All values of effective electron mass and mean nearest-neighbour distance in this table come from PBE calculations performed with GPAW 26.7.0 on 6 sheets that contain yttrium.

\begin{tabular}{lrr}
\hline
crystal & electron mass (mₑ) & mean nearest-neighbour distance (Å) \\
\hline
YInSe2Cl2 & 0.51 & 2.591 \\
YCl3 & 2.77 & 2.652 \\
YInTe2Cl2 & 0.82 & 2.678 \\
YI3 & 1.36 & 3.043 \\
YBiI6 & 2.52 & 3.055 \\
YSnSbTe4 & 0.22 & 3.071 \\
\hline
\end{tabular}

Within this set, the effective electron mass does not follow the mean nearest-neighbour distance in any obvious way.